Point defects in crystals that contain platinum compared by distance to the site's neighbours and substitution energy

Each row gives the calculated distance to the site's neighbours and substitution energy of one of 10 point defects in crystals that contain platinum (PET-OMat-S, UPET).

| crystal | crystal structure | defect | mean distance to neighbours (Å) | substitution energy (eV) |
|---|---|---|---|---|
| NiPd2PtSi2 | P-4m2 | Al-doped, cell of 24 atoms | 2.6749 | 1.36 |
| PdPt3Si4 | Pm | Al-doped, cell of 32 atoms | 2.6502 | -0.77 |
| CaPtB2O6 | R-3 | Ga-doped, cell of 40 atoms | 2.0222 | -2.78 |
| SrPt2 | cubic Laves | Ba-doped, cell of 24 atoms | 3.3414 | 0.46 |
| Al3Pt2 | P-3m1 | Ni-doped, cell of 30 atoms | 2.6565 | 1.13 |
| Pt2WMo | Pmm2 | Mn-doped, cell of 32 atoms | 2.7771 | 0.17 |
| PtSb2 | Pa-3 | In-doped, cell of 24 atoms | 2.7918 | 0.57 |
| LiPt7 | Fm-3m | Cu-doped, cell of 32 atoms | 2.7453 | -0.03 |
| AlPt | P2_13 | Si-doped, cell of 32 atoms | 2.5879 | 0.99 |
| TiPt3 | Cu3Au type | Sc-doped, cell of 32 atoms | 2.8289 | -1.02 |

At the extremes of substitution energy stand Al-doped NiPd2PtSi2 with 1.36 eV and Ga-doped CaPtB2O6 with -2.78 eV. The distance to the site's neighbours does not follow the substitution energy in any clear way here. The defects are neutral, and their energies are for atoms exchanged with the pure elements.